## Mean nearest-neighbour distance, density and net spin moment per atom: results for crystals of space group Pmm2

The table below lists mean nearest-neighbour distance, density and net spin moment per atom for 14 crystals of space group Pmm2, calculated with PBEsol in VASP 6.6.1.

| crystal | mean nearest-neighbour distance (Å) | density (g/cm³) | net moment per atom (μB) |
|---|---|---|---|
| Fe2CoPt2Ir3 | 2.61 | 17.8 | 0.932 |
| CrFeAuPt | 2.60 | 14.7 | 0.000 |
| Fe3Co4Pd4Pt | 2.58 | 11.3 | 1.423 |
| FeCo3Ni3Pt | 2.45 | 11.2 | 1.254 |
| TaRuPb2O6 | 2.08 | 10.3 | 0.096 |
| Co6CuPd | 2.43 | 9.8 | 1.248 |
| Co3Ni2Cu3 | 2.45 | 9.4 | 0.706 |
| Co4Ni5Cu3 | 2.45 | 9.4 | 0.774 |
| Hf2MoGeO8 | 2.01 | 8.8 | 0.144 |
| Al6Co2NiCuPt2 | 2.50 | 8.6 | 0.097 |
| VCoPb2O6 | 1.90 | 7.8 | 0.400 |
| TiTaNbVO8 | 1.87 | 3.9 | 0.208 |
| KLiMn2O4 | 1.98 | 3.8 | 1.000 |
| Ti2TaVO8 | 1.86 | 3.7 | 0.131 |

The largest net spin moment per atom in the table belongs to Fe3Co4Pd4Pt at 1.423 μB, the smallest to CrFeAuPt at 0.000 μB. Net spin moment per atom does not follow density in any clear way across this table. Averaged over the 8 crystals that contain cobalt, net spin moment per atom is 0.854 μB. Over the other crystals it is 0.263 μB.